**The change in volume per atom, maximum gap near the Fermi level and substitution energy of chlorine-doped crystals**

Below you will find 8 chlorine-doped crystals, each with its change in volume per atom, maximum gap near the Fermi level and substitution energy. These numbers were calculated, not measured: the method is PBE+D3(BJ), and the program is the unnamed code.

```
crystal  crystal structure                                                                defect  change in volume (%)  max. gap near the Fermi level (eV)  substitution energy (eV)
ZnSn3O4               Pmm2                                            Cl-doped, cell of 32 atoms                   5.2                                0.27                      1.76
WS2               P6_3/mmc  Cl-doped, +2.4% biaxial strain in the (0001) plane, cell of 24 atoms                   0.1                                0.51                      1.64
Hf2SeS3               P3m1                                            Cl-doped, cell of 24 atoms                  -0.4                                0.53                     -0.02
ZrSeS                 P3m1                                            Cl-doped, cell of 27 atoms                  -0.5                                0.55                     -0.86
CdSn2O3               C2/m                                            Cl-doped, cell of 36 atoms                   3.7                                0.88                      1.84
ZrHfS4                P2/m     Cl-doped, +2% biaxial strain in the (100) plane, cell of 24 atoms                   0.5                                1.01                     -0.22
SnS2             CdI2 type  Cl-doped, +1.6% biaxial strain in the (0001) plane, cell of 27 atoms                   1.2                                1.11                     -0.28
MnPbI4                R-3m                                            Cl-doped, cell of 24 atoms                  -1.4                                1.33                     -0.38
```

There is a tendency here: a higher substitution energy usually goes along with a larger change in volume per atom. The trend is not followed by Cl-doped WS2 and Cl-doped SnS2. The substitution energy of Cl-doped WS2 is higher (1.64 eV, against -0.28 eV for Cl-doped SnS2), while the change in volume per atom of Cl-doped WS2, at 0.1 %, is smaller than the 1.2 % of Cl-doped SnS2.

For these defect energies, the defects are neutral and the atoms are exchanged with the pure elements.